## Films that contain nickel, net spin moment per atom and mean nearest-neighbour distance

The table holds the net spin moment per atom and mean nearest-neighbour distance of 7 films that contain nickel. All values are my own calculations with r2SCAN, run in the unnamed plane-wave code.

```
crystal,crystal structure,film,net moment per atom (μB),mean nearest-neighbour distance (Å)
MnGa2Ni4W(100),–,"8 Å, W at the surface",0.444,2.48
NiWO4(110),P2/c,10.6 Å,0.333,1.86
VNi4Si2Ge(100),–,"9 Å, V at the surface",0.290,2.32
MnNiF6(11-20),R-3,12.4 Å,0.625,1.81
ScMnGa2Ni4(100),–,"8 Å, Sc at the surface",0.570,2.47
MnGaNi2(100),–,"8 Å, Mn at the surface",1.211,2.47
FeNi(001),Pmma,4.3 Å,1.905,2.40
```

The mean nearest-neighbour distance ranges from 1.81 Å for MnNiF6(11-20) to 2.48 Å for MnGa2Ni4W(100). Knowing the mean nearest-neighbour distance of a crystal in this table tells me little about its net spin moment per atom. A similar mean nearest-neighbour distance does not mean a similar net spin moment per atom here: MnGa2Ni4W(100) has 2.48 Å and 0.444 μB, MnGaNi2(100) has 2.47 Å and 1.211 μB.